### Films that contain ruthenium: mean nearest-neighbour distance, surface energy and work function

Here are 18 films that contain ruthenium. For each I give the mean nearest-neighbour distance, surface energy and work function as I calculated them at the PBEsol level with GPAW 26.7.0.

```
crystal        crystal structure    film  mean nearest-neighbour distance (Å)  surface energy (J/m²)  work function (eV)
TiRuO4(110)               I4_1md   6.9 Å                                1.863                  1.390                6.32
RhRu2(001)                  Cmcm   6.4 Å                                2.582                  2.846                5.21
NiRuSi4(101)              P4/mmm  12.7 Å                                2.312                  1.163                5.04
Ir2RuSi6(100)             I4/mmm   7.9 Å                                2.398                  1.456                4.93
AlGaIrRu(110)               P4mm   6.3 Å                                2.552                  2.226                4.92
Al2NiRu(110)              P4/mmm   6.3 Å                                2.494                  2.167                4.86
AlGaNiRu(110)               P4mm   4.2 Å                                2.481                  2.046                4.83
CoRuSiGe(110)               P4mm   6.6 Å                                2.345                  1.437                4.80
Al2CuRu(110)                Cmme   6.4 Å                                2.503                  1.854                4.74
LaRu2P2(101)              I4/mmm   7.5 Å                                2.459                  1.743                4.71
RhRu(11-20)              WC type   4.0 Å                                2.464                  3.245                4.65
Ru2AsP(010)               Pmn2_1   5.6 Å                                2.371                  2.142                4.64
TiNbRu2(110)             Heusler   6.6 Å                                2.617                  2.446                4.60
Ru2SiGe(100)              Pmn2_1   8.9 Å                                2.397                  2.163                4.59
RuMo(11-20)              WC type   9.6 Å                                2.584                  2.957                4.34
Al4CuRu(101)              P4/mmm  10.0 Å                                2.466                  1.337                4.32
ZrRuP(010)                  Pnma   7.7 Å                                2.464                  2.621                4.18
Al3Ru2(101)               I4/mmm   9.0 Å                                2.506                  2.765                4.04
```

As far as I can see, mean nearest-neighbour distance and surface energy tend to rise together here. One case that goes against this is AlGaIrRu(110) and RhRu(11-20): AlGaIrRu(110) has the larger mean nearest-neighbour distance of the two (2.552 Å against 2.464 Å), yet its surface energy of 2.226 J/m² is lower than the 3.245 J/m² of RhRu(11-20). A further case is Al4CuRu(101) compared with Ru2AsP(010). With 2.466 Å against 2.371 Å, Al4CuRu(101) has a larger mean nearest-neighbour distance, though its surface energy is lower, at 1.337 J/m² for Al4CuRu(101) and 2.142 J/m² for Ru2AsP(010). TiNbRu2(110) comes out on top in mean nearest-neighbour distance at 2.617 Å, while TiRuO4(110) sits at the bottom with 1.863 Å.